### Computed mean nearest-neighbour distance and surface energy across films with (110) faces

So far, 6 films with (110) faces have been calculated with rigid-ion Morse in LAMMPS 22 Jul 2025, and their mean nearest-neighbour distance and surface energy are listed in the table.

\begin{tabular}{lrrrr}
\hline
crystal & crystal structure & film & mean nearest-neighbour distance (Å) & surface energy (J/m²) \\
\hline
Al2O3(110) & C2/m & 11.3 Å & 1.71 & 2.98 \\
SiGeO4(110) & I4\_1md & 8.6 Å & 1.71 & 1.87 \\
TiO2(110) & rutile & 6.4 Å & 1.86 & 1.54 \\
TiSnO4(110) & I4\_1md & 9.5 Å & 1.92 & 1.97 \\
Mg3Zn2O5(110) & I4/mmm & 4.2 Å & 2.09 & 1.05 \\
SrO(110) & rock salt & 9.0 Å & 2.53 & 1.09 \\
\hline
\end{tabular}

As a rule, a larger mean nearest-neighbour distance goes along with a lower surface energy in this table. For TiSnO4(110) and SiGeO4(110), things go the other way: TiSnO4(110) leads in mean nearest-neighbour distance with 1.92 Å against 1.71 Å, but its surface energy is higher, at 1.97 J/m² compared with 1.87 J/m². Among these crystals, Al2O3(110) has the highest surface energy (2.98 J/m²) and Mg3Zn2O5(110) the lowest (1.05 J/m²).